Calculated minimum optical phonon frequency and lattice parameter a of crystals of space group P2

Using the unnamed code with PBEsol, I calculated the minimum optical phonon frequency and lattice parameter a of 7 crystals of space group P2, and these are the values.

```
crystal    min. optical phonon at Γ (cm⁻¹)  a (Å)
Na6WSnO8                              68.1  5.451
SnCO4                                 32.0  5.168
GeCO4                                 64.5  5.057
SiCO4                                 93.2  4.951
ZrTaNbSi6                            109.9  4.813
ZrTaMoSi6                            126.9  4.763
MgTiTa2O8                            100.0  4.650
```

In general, where the minimum optical phonon frequency is higher, the lattice parameter a tends to be smaller. One exception is Na6WSnO8: its minimum optical phonon frequency is higher than that of SnCO4 (68.1 cm⁻¹ against 32.0 cm⁻¹), yet its lattice parameter a is larger (5.451 Å against 5.168 Å). ZrTaMoSi6 has the highest minimum optical phonon frequency in the table (126.9 cm⁻¹), and SnCO4 has the lowest minimum optical phonon frequency (32.0 cm⁻¹).